**Computed formation energy and mean nearest-neighbour distance across crystals that contain lithium**

The values below are formation energy and mean nearest-neighbour distance of 7 crystals that contain lithium, computed with PET-OMAD-S as implemented in UPET. The column for mean atomic mass is derived from the formula alone.

```
crystal,structure,mean atomic mass (u),formation energy (eV/atom),mean nearest-neighbour distance (Å)
KLiZnS2,I-4m2,35.1,-1.15,2.5706
Li2CN2,I4/mmm,10.8,-0.73,1.5631
LiAu,NiAs type,102.0,-0.30,2.6412
Li2Pd,R3m,40.1,-0.27,2.5602
LiAg3,I4/mmm,82.6,-0.13,2.8269
LiSi2,CdI2 type,21.0,0.01,2.4812
LiInC,P6_3/mmc,44.6,0.68,2.3982
```

The mean nearest-neighbour distance ranges from 1.5631 Å for Li2CN2 to 2.8269 Å for LiAg3. Where the mean nearest-neighbour distance is larger, the mean atomic mass is usually higher too. KLiZnS2 has a larger mean nearest-neighbour distance than LiInC (2.5706 Å against 2.3982 Å), yet its mean atomic mass is lower: 35.1 u against 44.6 u.